The table covers 17 crystals that contain cobalt. Each row gives Fermi velocity and maximum atomic spin moment as calculated with r2SCAN, using VASP. Before these calculations, PBE serves to relax the crystal structures.

```
crystal   structure  mean Fermi velocity (×10⁵ m/s)  max. spin moment of an atom (μB)
AlFeCo2      P4/mmm                           6.102                             2.938
AlCoRuSn       P4mm                           5.790                             0.849
InFeCo2      P4/mmm                           5.162                             3.008
FeCo2        I4/mmm                           4.431                             2.842
Ti2MnCo      P4/mmm                           3.928                             0.990
Fe2CoNi        P2/m                           3.651                             2.863
AlCoCuPt       P4mm                           3.558                             1.399
FeCo2Pd        P4mm                           3.544                             3.076
FeCoPt2       I-4m2                           3.530                             3.257
MnFe2Co         R3m                           3.498                             2.883
CoNiPt2        Pmm2                           3.426                             2.154
Fe2CoPd        P2/m                           3.373                             3.035
Fe2CoPt        P2/m                           3.299                             3.016
Cr2CoPb     Heusler                           3.210                             3.399
Co2NiIr        Pmmm                           3.028                             2.064
Al2CoNi         R3m                           3.007                             1.698
CoCuC2         Amm2                           2.437                             1.698
```

The Fermi velocity ranges from 2.437 ×10⁵ m/s for CoCuC2 up to 6.102 ×10⁵ m/s for AlFeCo2. The maximum atomic spin moment tells you little about the Fermi velocity here. The two show no clear link in this table.